**Crystals of space group P2_1/m, with calculated minimum optical phonon frequency, formation energy and density**

The following values of minimum optical phonon frequency, formation energy and density were obtained by calculation for 12 crystals of space group P2_1/m. All calculations used PET-OMAD-S as implemented in UPET.

| crystal | min. optical phonon at Γ (cm⁻¹) | formation energy (eV/atom) | density (g/cm³) |
|---|---|---|---|
| SiGe2P4 | -110 | 0.18 | 3.18 |
| GeSn2P4 | -106 | 0.25 | 3.91 |
| Al6Se7 | 38 | -0.65 | 4.45 |
| Ge3C | -586 | 0.79 | 5.54 |
| In6Te7 | 19 | -0.25 | 6.75 |
| Nb4CN | 99 | -0.75 | 8.10 |
| TiPtSi2 | 102 | -0.64 | 8.13 |
| TaNbSe3 | 76 | -0.86 | 8.67 |
| CuAg2Sn | 68 | 0.00 | 9.88 |
| PdPtSi2 | 59 | -0.69 | 10.09 |
| Ta3VC4 | 84 | -0.63 | 12.76 |
| Hf3CN2 | 107 | -1.70 | 13.66 |

As a tendency, the crystals whose formation energy is higher show a lower minimum optical phonon frequency. Compared with TaNbSe3, TiPtSi2 has a higher formation energy, -0.64 eV/atom against -0.86 eV/atom. Its minimum optical phonon frequency, however, is higher: 102 cm⁻¹ against 76 cm⁻¹. Ta3VC4 and PdPtSi2 form a further pair that does not follow the tendency. For Ta3VC4 the formation energy is -0.63 eV/atom and for PdPtSi2 it is -0.69 eV/atom, so the formation energy of Ta3VC4 is higher. The minimum optical phonon frequency of Ta3VC4, 84 cm⁻¹, is still higher than that of PdPtSi2, 59 cm⁻¹. The highest minimum optical phonon frequency in the table is that of Hf3CN2, at 107 cm⁻¹, and the lowest is that of Ge3C, at -586 cm⁻¹.

Negative entries in the phonon frequency table are to be read as imaginary frequencies, and each one shows that the structure, as given, is not stable.